### Computed density of states near the Fermi level and work function, films with (010) faces

For 8 films with (010) faces, density of states near the Fermi level and work function were calculated with BLYP, using Quantum ESPRESSO. The results are collected below. Structure relaxation had been done beforehand with PBEsol.

| crystal | crystal structure | film | DOS within 0.2 eV of the Fermi level (states/eV per atom) | work function (eV) |
|---|---|---|---|---|
| Ag3O4(010) | – | 9 Å, O at the surface | 0.603 | 5.96 |
| Ag3SO3(010) | – | 9 Å, S at the surface | 0.385 | 5.51 |
| TaMo(010) | – | 14 Å, Ta at the surface | 0.767 | 4.26 |
| Ta2WMo3(010) | – | 14 Å, W at the surface | 0.679 | 4.24 |
| Ta2NbMo3(010) | – | 14 Å, Nb at the surface | 0.776 | 4.17 |
| WMoSi4(010) | Cmmm | 15.6 Å | 0.275 | 4.12 |
| TiTa2Mo3(010) | – | 14 Å, Ti at the surface | 0.969 | 4.10 |
| Ni2SiGe(010) | Pmc2_1 | 16.9 Å | 0.420 | 4.08 |

No consistent trend connects the work functions to the densities of states near the Fermi level in this set. Averaged over the 5 crystals that contain molybdenum, the work function is 4.18 eV. For the remaining crystals it is 5.18 eV. No crystal in the table exceeds the work function of Ag3O4(010), 5.96 eV, and none falls below that of Ni2SiGe(010), 4.08 eV.